The table below lists density, Fermi velocity and mean nearest-neighbour distance for 10 crystals of space group Pmm2, calculated with PBEsol in GPAW 26.7.0.

| crystal | density (g/cm³) | mean Fermi velocity (×10⁵ m/s) | mean nearest-neighbour distance (Å) |
|---|---|---|---|
| KTiSeO | 3.3 | 1.931 | 2.24 |
| TiHClO | 3.5 | 2.225 | 1.64 |
| GeSiC2 | 4.5 | 7.632 | 1.78 |
| ScTiCu2 | 6.0 | 1.998 | 2.62 |
| GaInSbN | 6.4 | 7.723 | 2.22 |
| ScHf2Nb | 9.9 | 2.915 | 3.01 |
| CoCuRu2 | 11.0 | 2.514 | 2.56 |
| IrMo3 | 13.3 | 3.605 | 2.71 |
| Ni2PdPt | 13.6 | 2.066 | 2.56 |
| PtRuW2 | 18.6 | 4.259 | 2.72 |

Of all entries, ScHf2Nb has the largest mean nearest-neighbour distance, at 3.01 Å. TiHClO has the smallest, at 1.64 Å. Density tends to follow mean nearest-neighbour distance: the entries with a larger mean nearest-neighbour distance mostly show a higher density. ScHf2Nb and Ni2PdPt do not fit the tendency. The mean nearest-neighbour distance of ScHf2Nb is larger (3.01 Å against 2.56 Å), while its density is lower (9.9 g/cm³ against 13.6 g/cm³).